Logged here are 9 crystals of space group R3m that contain molybdenum with their density, mean nearest-neighbour distance and formation energy, computed at the PBEsol level using VASP. No calculation was needed for the mean atomic mass, which is fixed by the formula.

```
crystal      density (g/cm³)  mean nearest-neighbour distance (Å)  formation energy (eV/atom)  mean atomic mass (u)
Ta2Co9Mo               12.03                                2.449                     -0.2214                 82.35
ZrHfWMo3               11.55                                2.809                     -0.1474                123.57
HfMoCN                 11.48                                2.182                     -0.8902                 75.11
ZrMoCN                  8.00                                2.200                     -0.8492                 53.30
TiMoCN                  7.19                                2.110                     -0.8653                 42.46
CrMoSiC                 6.78                                2.138                     -0.1796                 47.01
Zr2Ti2MoC5              6.53                                2.205                     -0.7171                 43.42
Ti4MoC2N3               6.10                                2.111                     -1.3085                 35.35
Ba2SrTiMoO8             5.05                                1.950                     -2.8606                 48.78
```

The mean nearest-neighbour distance is largest for ZrHfWMo3 (2.809 Å) and smallest for Ba2SrTiMoO8 (1.950 Å). Formation energy and mean nearest-neighbour distance broadly go together here: a higher formation energy usually comes with a larger mean nearest-neighbour distance. CrMoSiC goes against this: its formation energy is higher than that of ZrMoCN (-0.1796 eV/atom against -0.8492 eV/atom), yet its mean nearest-neighbour distance is smaller (2.138 Å against 2.200 Å). The mean nearest-neighbour distance shows no steady trend down the group in TiMoCN 2.110 Å, ZrMoCN 2.200 Å, HfMoCN 2.182 Å, although the rest of the formula stays the same.